Density, volume per atom and band gap across crystals of three elements

We ran rVV10 calculations in Quantum ESPRESSO 7.5 on 15 crystals of three elements, and what you see in the table are the resulting density, volume per atom and band gap. The mean atomic mass isn't something we calculated. It follows directly from the formula.

```
crystal         structure  mean atomic mass (u)  density (g/cm³)  volume per atom (Å³)  band gap (eV)
Ge3SnI8              R-3m                   113            4.949                  37.8          1.665
Pb2SO              Pmc2_1                   116            7.677                  25.0          0.792
HfPtS4               P2/m                    84            6.598                  21.1          0.679
TaWS4               P-3m1                    82            7.091                  19.2          0.000
ZnPbO2               P4mm                    76            7.687                  16.4          1.549
CuSnO2               P4mm                    54            5.668                  15.7          0.000
LiTaO3               Cmcm                    47            5.525                  14.2          3.516
B2SbN               P-3m1                    39            4.901                  13.3          0.000
KTaO3    cubic perovskite                    54            6.831                  13.0          2.161
BSbN2               P-6m2                    40            5.297                  12.6          0.000
Ta2NbN3               P-6                    83           11.661                  11.8          0.000
B3PN2            P6_3/mmc                    15            2.175                  11.6          0.000
MoSi2C3              P3m1                    31            4.516                  11.5          0.000
SnSiO4               Cmmm                    35            5.650                  10.3          1.645
TaVN2               P-6m2                    65           10.710                  10.1          0.000
```

Now compare mean atomic mass with density: crystals with a higher mean atomic mass mostly have a higher density too. Not every crystal fits, though. Ge3SnI8 has a mean atomic mass of 113 u against 54 u for KTaO3, but its density, at 4.949 g/cm³, is lower than the 6.831 g/cm³ of KTaO3. Why is Ge3SnI8 less dense than KTaO3 when its atoms are heavier? Because each atom occupies 37.8 Å³, against 13.0 Å³ for KTaO3. Density is mass over volume, so the extra space more than makes up for the extra mass. Take the 3 crystals that contain boron. Their mean density is 4.124 g/cm³. For the remaining crystals it's 7.047 g/cm³. For density, the two ends are Ta2NbN3 at 11.661 g/cm³ and B3PN2 at 2.175 g/cm³.